**Density and volume per atom of crystals that contain titanium**

The table below lists the density and volume per atom of 18 crystals that contain titanium, calculated with WC in GPAW. No calculation lies behind the mean atomic mass, which is determined by the composition given in the formula.

| crystal | density (g/cm³) | mean atomic mass (u) | volume per atom (Å³) |
|---|---|---|---|
| TiAl (P4/nmm) | 3.848 | 37.4 | 16.148 |
| TiSi5N8 (F-43m) | 4.045 | 21.5 | 8.807 |
| TiSi2 (Fddd) | 4.141 | 34.7 | 13.905 |
| TiSi (P4/nmm) | 4.238 | 38.0 | 14.880 |
| ZrTiO4 (I-4m2) | 4.415 | 33.8 | 12.731 |
| TiB2 (P6/mmm) | 4.574 | 23.2 | 8.408 |
| TiGeO3 (cubic perovskite) | 4.930 | 33.7 | 11.351 |
| Ti2NbC3 (P-3m1) | 6.023 | 37.4 | 10.324 |
| Ti2GePbO6 (P4mm) | 6.074 | 47.2 | 12.892 |
| TiAlCu2 (P4mm) | 6.201 | 50.5 | 13.518 |
| Ba2ZrTiO6 (Fm-3m) | 6.242 | 51.0 | 13.560 |
| TiAl2CoNi2 (P3m1) | 6.358 | 46.4 | 12.107 |
| Ti2SnPbO6 (I4mm) | 6.630 | 51.8 | 12.965 |
| TiNb (Pmmn) | 6.780 | 70.4 | 17.240 |
| TiNb (Cmmm) | 6.899 | 70.4 | 16.943 |
| TiNb (CsCl type) | 6.963 | 70.4 | 16.786 |
| TiAlCoAg (P4mm) | 7.109 | 60.4 | 14.111 |
| TiTaC (P3m1) | 10.092 | 80.3 | 13.209 |

As a rule, though with exceptions, a crystal whose mean atomic mass is higher also has a larger volume per atom. Among the crystals that break the pattern are Ti2SnPbO6 and TiAl, where a higher mean atomic mass for Ti2SnPbO6 (51.8 u against 37.4 u) goes with a smaller volume per atom (12.965 Å³ against 16.148 Å³).

No crystal here exceeds TiNb (Pmmn) in volume per atom, and none falls below TiB2, whose value of 8.408 Å³ compares with 17.240 Å³ for TiNb (Pmmn). Although TiSi and Ti2NbC3 are almost equal in mean atomic mass (38.0 u and 37.4 u), they differ markedly in volume per atom (14.880 Å³ and 10.324 Å³).